The data set covers 12 crystals that contain sulfur. Their maximum zone-centre phonon frequency without LO shift, formation energy and density are computed values, from SevenNet-l3i5+D3(BJ) calculations run in SevenNet 0.13.0.

```
crystal    structure  max. phonon at Γ, no LO shift (cm⁻¹)  formation energy (eV/atom)  density (g/cm³)
In2CS            R3m                                   592                       0.119              5.5
Al2SeS           R3m                                   552                      -0.783              3.0
SiSnS4         P-4m2                                   538                      -0.501              3.3
LuNbS6            Pm                                   515                      -1.128              4.9
ZrHfSeS5          Pm                                   505                      -1.312              5.1
NaLiTa2S6        R32                                   480                      -1.036              4.9
WS2              R3m                                   440                      -0.969              7.9
SrHfS3          P4mm                                   373                      -1.841              5.0
Sn4Se5S3          Cm                                   286                      -0.432              5.4
CdS         wurtzite                                   285                      -0.680              4.7
Cd4PbSeS4      I-4m2                                   265                      -0.586              5.2
In2SeS           R3m                                   263                      -0.540              5.0
```

At 7.9 g/cm³, the density of WS2 is the highest in the table, whereas that of Al2SeS, at 3.0 g/cm³, is the lowest. Sorting by density does not bring the values of maximum zone-centre phonon frequency without LO shift into any recognisable order. For In2CS and Sn4Se5S3, the density is much the same, 5.5 g/cm³ as against 5.4 g/cm³. The maximum zone-centre phonon frequency without LO shift is not: 592 cm⁻¹ for In2CS and 286 cm⁻¹ for Sn4Se5S3. Calculations of this kind cannot tell whether every crystal listed here can be made. Some are known only as theoretical structures.